# Calculated density of states near the Fermi level and change in volume per atom for point defects in crystals that contain selenium

Here is a table of 15 point defects in crystals that contain selenium with their density of states near the Fermi level and change in volume per atom, all calculated with r2SCAN in the unnamed code.

| crystal | crystal structure | defect | DOS within 0.4 eV of the Fermi level (states/eV per atom) | change in volume (%) |
|---|---|---|---|---|
| NiCu2SnSe4 | I-4 | Ga-doped, cell of 32 atoms | 0.641 | -1.59 |
| Cu3BiSe4 | I-42m | W-doped, cell of 32 atoms | 0.475 | -1.85 |
| Ti5Se4 | I4/m | S-doped, cell of 27 atoms | 0.742 | -0.78 |
| Sn5Se7 | C2/m | 10% Bi | 0.262 | -0.14 |
| HgPt2Se3 | P-3m1 | 25% Au | 0.272 | 1.49 |
| Nb3Se4 | P6_3/m | P-doped, cell of 42 atoms | 0.424 | -1.00 |
| Cu3AsSe4 | I-42m | Br-doped, cell of 32 atoms | 0.394 | 0.99 |
| GaInSe3 | R32 | Si-doped, cell of 30 atoms | 0.175 | 0.10 |
| BeCu2GeSe4 | I-42m | P-doped, cell of 32 atoms | 0.247 | -0.97 |
| Mg4CdTe4Se | R-3m | Bi-doped, cell of 30 atoms | 0.155 | 0.48 |
| MoSeO | P2_13 | 25% In | 0.629 | 7.27 |
| Cu3SbSe4 | I-42m | Si-doped, cell of 32 atoms | 0.346 | -2.56 |
| Bi2Se | P-3m1 | Te-doped, cell of 36 atoms | 0.564 | 1.17 |
| In2Ni3Se2 | R-3m | Te-doped, cell of 28 atoms | 0.484 | 1.48 |
| ThGeSe | I4/mmm | 10% Cl | 0.229 | -0.24 |

The highest density of states near the Fermi level in the table belongs to S-doped Ti5Se4 (0.742 states/eV per atom), and the lowest to Bi-doped Mg4CdTe4Se (0.155 states/eV per atom). The change in volume per atom does not say much about the density of states near the Fermi level here. The two do not follow any clear pattern.